The table below lists the maximum zone-centre phonon frequency without LO shift, elastic constant C33, Young's modulus and elastic constant C44 of 9 crystals of three elements, all of which I calculated with r2SCAN in the unnamed plane-wave code.

| crystal | structure | max. phonon at Γ, no LO shift (cm⁻¹) | C33 (GPa) | Young's modulus (GPa) | C44 (GPa) |
|---|---|---|---|---|---|
| Y2Sc2Si3 | P-6m2 | 357.84 | 78.8 | 68.2 | 29.68 |
| YInN2 | P4/mmm | 478.71 | 302.0 | 274.1 | 117.75 |
| ScInN2 | P4/mmm | 527.56 | 315.8 | 313.1 | 141.89 |
| ZrGeO4 | I4_1/a | 794.05 | 321.0 | 257.4 | 80.14 |
| YAlN2 | P4/mmm | 627.69 | 363.9 | 342.9 | 159.39 |
| MgHfN2 | P3m1 | 692.08 | 375.8 | 200.2 | 35.02 |
| PtRhIr2 | P4mm | 216.26 | 488.0 | 432.7 | 179.69 |
| WMoO6 | P4/mmm | 1011.49 | 631.0 | 331.9 | 71.81 |
| TiTaN2 | P-6m2 | 688.90 | 665.2 | 451.3 | 123.26 |

Of all the crystals in the table, PtRhIr2 has the highest elastic constant C44 (179.69 GPa) and Y2Sc2Si3 the lowest (29.68 GPa). When I compared the elastic constant C44 with the Young's modulus, a higher elastic constant C44 was most of the time linked to a higher Young's modulus. An example that breaks the pattern is YInN2 compared with WMoO6. Its elastic constant C44 (117.75 GPa) is higher than that of WMoO6 (71.81 GPa), and still its Young's modulus (274.1 GPa) is lower than the 331.9 GPa of WMoO6.